The table lists 15 crystals that contain indium with their mean nearest-neighbour distance, density, elastic constant C12 and elastic constant C11. Every value comes from my PBE calculations in Quantum ESPRESSO.

```
crystal,mean nearest-neighbour distance (Å),density (g/cm³),C12 (GPa),C11 (GPa)
Sr3In (Fm-3m),3.75,3.9,15.1,21.4
InP (R-3m),2.41,4.5,31.6,92.8
InCuO2 (R-3m),1.94,6.2,72.5,168.1
LiInSe (P4/mmm),2.69,4.3,13.6,48.1
LiIn (CsCl type),2.94,5.1,27.1,42.1
YAl2InN4 (P-42m),2.01,4.8,120.4,189.9
InAgO2 (R-3m),2.13,6.9,64.3,157.0
GaInO3 (P6_3/mmc),2.01,6.5,136.3,258.3
InPd (CsCl type),2.86,10.2,105.4,133.9
CaIn (CsCl type),3.35,4.5,29.1,43.8
K2InAgCl6 (Fm-3m),2.80,3.0,19.0,42.5
AlInCdO4 (R3m),2.02,6.0,103.7,196.1
Sr2LaIn (Heusler),3.68,4.7,25.0,12.0
InAu (CsCl type),3.03,12.1,66.4,64.2
SrLa2In (Heusler),3.57,5.7,32.5,28.7
```

The spread in elastic constant C11 is set by GaInO3, at 258.3 GPa, and Sr2LaIn, at 12.0 GPa. As far as I can see, mean nearest-neighbour distance tends to drop as elastic constant C11 rises in this set. InAu and K2InAgCl6 don't fit the trend. Although InAu has the higher elastic constant C11 (64.2 GPa versus 42.5 GPa), its mean nearest-neighbour distance is larger: 3.03 Å against 2.80 Å.